Listed below are 9 crystals of space group I-4m2 with their elastic constant C33, mean nearest-neighbour distance and elastic constant C12, calculated in SevenNet 0.13.0 at the SevenNet-l3i5 level. The mean atomic mass requires no calculation. It is fixed by the formula.

| crystal | mean atomic mass (u) | C33 (GPa) | mean nearest-neighbour distance (Å) | C12 (GPa) |
|---|---|---|---|---|
| NiPtGe | 108.8 | 130.9 | 2.482 | 159 |
| BaCoNiAs2 | 81.0 | 69.5 | 2.572 | 33 |
| In3AsP2 | 80.2 | 88.5 | 2.602 | 27 |
| CoNi2Ru3Si3 | 62.6 | 264.5 | 2.367 | 291 |
| LuTaSi2O8 | 45.0 | 473.7 | 1.724 | 80 |
| HfTiSiGeO8 | 37.9 | 417.2 | 1.758 | 117 |
| YTaSi2O8 | 37.8 | 453.9 | 1.732 | 69 |
| LaNbSi2O8 | 34.7 | 386.2 | 1.753 | 53 |
| TiVO4 | 27.1 | 161.5 | 1.940 | 235 |

The elastic constant C12 and the elastic constant C33 appear unrelated in these data.